A table of Fermi velocity and density of states near the Fermi level for crystals of two elements

We calculated the Fermi velocity and density of states near the Fermi level for 17 crystals of two elements, using LDA in ABINIT 10.8.3, and collected the results in the table that follows. The geometries used here come from an earlier relaxation with r2SCAN. Unlike the other columns, the mean atomic mass follows from the formula alone.

| crystal | structure | mean Fermi velocity (×10⁵ m/s) | DOS within 0.2 eV of the Fermi level (states/eV per atom) | mean atomic mass (u) |
|---|---|---|---|---|
| TaIr3 | Cu3Au type | 6.0 | 0.377 | 189.4 |
| CuPt | NiAs type | 2.6 | 1.275 | 129.3 |
| TaCu | P4/nmm | 3.1 | 0.928 | 122.2 |
| TaCu | R-3m | 5.2 | 0.765 | 122.2 |
| WP | WC type | 6.6 | 0.400 | 107.4 |
| YSb | NiAs type | 4.9 | 0.197 | 105.3 |
| WB | Cmcm | 6.6 | 0.406 | 97.3 |
| GaRu | CsCl type | 4.9 | 0.894 | 85.4 |
| HfCl2 | fluorite | 2.0 | 1.339 | 83.1 |
| YAs | CsCl type | 3.6 | 0.596 | 81.9 |
| NiRu | R-3m | 3.6 | 1.371 | 79.9 |
| HfF2 | I4/mmm | 3.8 | 0.544 | 72.2 |
| AlMo | Cmmm | 6.1 | 0.575 | 61.5 |
| CoSi2 | fluorite | 7.5 | 0.344 | 38.4 |
| CoO | rock salt | 1.4 | 2.045 | 37.5 |
| NaS | CsCl type | 5.1 | 0.873 | 27.5 |
| TiH2 | fluorite | 1.9 | 0.582 | 16.6 |

CoO comes out with the highest density of states near the Fermi level in the table, 2.045 states/eV per atom, while YSb has the lowest, 0.197 states/eV per atom. If you sort by density of states near the Fermi level, the Fermi velocities tend to drop as you go, so a higher density of states near the Fermi level mostly goes with a lower Fermi velocity. The tendency does not hold for every pair. NiRu has the higher density of states near the Fermi level (1.371 states/eV per atom against 0.582 states/eV per atom for TiH2), yet its Fermi velocity of 3.6 ×10⁵ m/s is higher than that of TiH2, at 1.9 ×10⁵ m/s. With densities of states near the Fermi level of 0.575 states/eV per atom and 0.582 states/eV per atom, AlMo and TiH2 are practically level, while their Fermi velocities, 6.1 ×10⁵ m/s and 1.9 ×10⁵ m/s, differ clearly.